Computed values of minimum optical phonon frequency and electronic permittivity for crystals that contain potassium

Every value in the table below is a calculated one: Quantum ESPRESSO was used with PBE to obtain the minimum optical phonon frequency and electronic permittivity of 8 crystals that contain potassium.

```
crystal         structure  min. optical phonon at Γ (cm⁻¹)  electronic relative permittivity
K2Se         antifluorite                              117                              3.30
KBrO3                 R3m                               66                              2.74
RbKCl2             P4/mmm                               27                              2.58
KO                  P-62m                               97                              2.54
K3BrCl2              Immm                               65                              2.37
KClO3                 R3m                               58                              2.30
KInF4               I-4m2                             -124                              2.11
KMgF3    cubic perovskite                              140                              2.07
```

There is no obvious tendency connecting electronic permittivity and minimum optical phonon frequency in this table, so one cannot be used to guess the other. K2Se stands out with the highest electronic permittivity in the table (3.30), while the lowest electronic permittivity belongs to KMgF3 (2.07). A similar electronic permittivity does not guarantee a similar minimum optical phonon frequency. KInF4 has 2.11 and KMgF3 has 2.07, yet their minimum optical phonon frequency values are -124 cm⁻¹ and 140 cm⁻¹. For newcomers to phonon tables: an imaginary frequency is listed as a negative number. If one appears, the structure cannot be stable in the form that was calculated.